Fermi velocities for a set of crystals that contain selenium

Calculations with PySCF at the PBEsol level furnish the Fermi velocities of the 8 crystals that contain selenium collected in the following table. The crystal structures had previously been relaxed with r2SCAN. It should be borne in mind that the mean atomic mass follows from the formula rather than from the calculations.

```
crystal  structure  mean atomic mass (u)  mean Fermi velocity (×10⁵ m/s)
ZnSe     rock salt                    72                           5.029
GeSe     CsCl type                    76                           7.744
ZnSnSe2     P4/mmm                    86                           8.323
InAgSe2       R-3m                    95                           4.256
CdSnSe2     P4/mmm                    97                           7.277
SnSe     CsCl type                    99                           6.987
HgSnSe2     P4/mmm                   119                           8.128
PbSe     CsCl type                   143                           5.114
```

At 8.323 ×10⁵ m/s, the Fermi velocity of ZnSnSe2 is the highest in the table, whereas that of InAgSe2, at 4.256 ×10⁵ m/s, is the lowest. Knowing the mean atomic mass of a crystal in this set would tell one little about its Fermi velocity. In the series GeSe 7.744 ×10⁵ m/s, SnSe 6.987 ×10⁵ m/s, PbSe 5.114 ×10⁵ m/s, only one element changes, moving down a group of the periodic table, and the Fermi velocity falls at each step. Those crystals that contain tin, 4 in number, average 7.679 ×10⁵ m/s in Fermi velocity, whereas the rest average 5.536 ×10⁵ m/s.